Computed maximum atomic spin moment and density of states near the Fermi level for point defects in crystals that contain palladium

The following table contains calculated values of the maximum atomic spin moment and density of states near the Fermi level for 6 point defects in crystals that contain palladium. The calculations were performed in the unnamed plane-wave code with r2SCAN.

```
crystal     crystal structure                                       defect  max. spin moment of an atom (μB)  DOS within 0.4 eV of the Fermi level (states/eV per atom)
CoPdO2                   R-3m          Co-on-Pd antisite, cell of 28 atoms                             2.341                                                        0.2
MnPd                CsCl type                   Cu-doped, cell of 32 atoms                             4.280                                                        0.5
MnFeNi3Pd3               Pmmm                                     16.7% Li                             3.979                                                        0.5
FePd4                    R-3m                                       25% Cr                             3.348                                                        1.0
FePd3              Cu3Au type                                     12.5% Ni                             3.567                                                        0.8
MnPd5Si                P4/mmm  Pd vacancy (11-fold site), cell of 27 atoms                             4.303                                                        0.3
```

The density of states near the Fermi level ranges from 0.2 states/eV per atom for the Co-on-Pd antisite in CoPdO2 to 1.0 states/eV per atom for FePd4 with 25% Cr. No clear relation between density of states near the Fermi level and maximum atomic spin moment is apparent in this table. The 3 crystals that contain iron have a mean density of states near the Fermi level of 0.8 states/eV per atom, compared with 0.3 states/eV per atom for the remaining crystals.